**A table of band gap, ionisation energy and electron affinity for single layers**

For 11 single layers the table gives band gap, ionisation energy and electron affinity, each value calculated at the HSE06 level with VASP. Before any of this, the structures had been relaxed with a different method, LDA.

```json
[
  {"crystal": "Pb2SeS", "band gap (eV)": 1.849, "ionisation energy (eV)": 4.5, "electron affinity (eV)": 2.691},
  {"crystal": "GePbS2", "band gap (eV)": 2.002, "ionisation energy (eV)": 4.6, "electron affinity (eV)": 2.605},
  {"crystal": "MnSnP2Se6", "band gap (eV)": 1.637, "ionisation energy (eV)": 5.5, "electron affinity (eV)": 3.828},
  {"crystal": "Zr2PtSnSe8", "band gap (eV)": 0.948, "ionisation energy (eV)": 5.9, "electron affinity (eV)": 4.928},
  {"crystal": "Bi2Se3", "band gap (eV)": 1.476, "ionisation energy (eV)": 6.3, "electron affinity (eV)": 4.808},
  {"crystal": "TaVPbS6", "band gap (eV)": 1.054, "ionisation energy (eV)": 6.4, "electron affinity (eV)": 5.371},
  {"crystal": "Sn2Se3S", "band gap (eV)": 1.522, "ionisation energy (eV)": 6.6, "electron affinity (eV)": 5.049},
  {"crystal": "PbI2", "band gap (eV)": 3.280, "ionisation energy (eV)": 6.7, "electron affinity (eV)": 3.403},
  {"crystal": "Zr2PtSnS8", "band gap (eV)": 1.815, "ionisation energy (eV)": 6.8, "electron affinity (eV)": 5.021},
  {"crystal": "TiPbBr6", "band gap (eV)": 2.365, "ionisation energy (eV)": 7.2, "electron affinity (eV)": 4.792},
  {"crystal": "PbBr2", "band gap (eV)": 3.672, "ionisation energy (eV)": 7.5, "electron affinity (eV)": 3.778}
]
```

Looking across the table, a larger electron affinity tends to come with a smaller band gap. An exception is PbBr2: its electron affinity is larger than that of GePbS2 (3.778 eV against 2.605 eV), yet its band gap is larger (3.672 eV against 2.002 eV). Another exception shows up when you put Sn2Se3S next to Zr2PtSnSe8. The electron affinity of Sn2Se3S is larger, 5.049 eV to 4.928 eV, while its band gap is larger, 1.522 eV to 0.948 eV. Of all the crystals here, the band gap is largest for PbBr2 (3.672 eV) and smallest for Zr2PtSnSe8 (0.948 eV).